A survey of formation energy, volume per atom and density in crystals of space group P4/mmm

What follows is a table of 10 crystals of space group P4/mmm, each given with its formation energy, volume per atom and density. None of these figures was measured: they come from calculations with PBEsol, carried out in VASP.

| crystal | formation energy (eV/atom) | volume per atom (Å³) | density (g/cm³) |
|---|---|---|---|
| NaMg4As2P | -0.54 | 23.107 | 2.7 |
| KLaHf2S6 | -1.64 | 23.500 | 5.1 |
| SrCa2PbO | -1.58 | 23.812 | 5.5 |
| In2AsP | -0.03 | 21.510 | 6.5 |
| AlFe5Si4 | -0.63 | 10.415 | 6.7 |
| MgTiPd2 | -0.62 | 15.683 | 7.5 |
| SrHf2W2S6 | -1.05 | 19.261 | 7.9 |
| TaNbP2 | -0.59 | 15.796 | 8.8 |
| Hf2ZnPd | -0.42 | 17.422 | 12.6 |
| CoNiPt4 | -0.08 | 13.606 | 18.3 |

Of all the entries, SrCa2PbO shows the largest volume per atom and AlFe5Si4 the smallest: 23.812 Å³ against 10.415 Å³. As a rule, though not without exceptions, the volume per atom falls as the density rises.

The trend fails for Hf2ZnPd against AlFe5Si4: Hf2ZnPd leads in density (12.6 g/cm³ against 6.7 g/cm³), but its volume per atom is larger (17.422 Å³ against 10.415 Å³). Density is the mean atomic mass divided by the volume per atom. For Hf2ZnPd the mean atomic mass is 132 u, while for AlFe5Si4 it is 42 u, and this difference more than compensates for the larger volume per atom of Hf2ZnPd, making it the denser crystal. Also at odds with the trend are SrCa2PbO and NaMg4As2P. The density of SrCa2PbO, 5.5 g/cm³, is higher than that of NaMg4As2P, 2.7 g/cm³, whereas the volume per atom of SrCa2PbO, 23.812 Å³, is larger than the 23.107 Å³ found for NaMg4As2P. The higher density of SrCa2PbO compared with NaMg4As2P follows entirely from its heavier atoms, with a mean atomic mass of 78 u against 38 u. This outweighs the larger volume per atom of SrCa2PbO.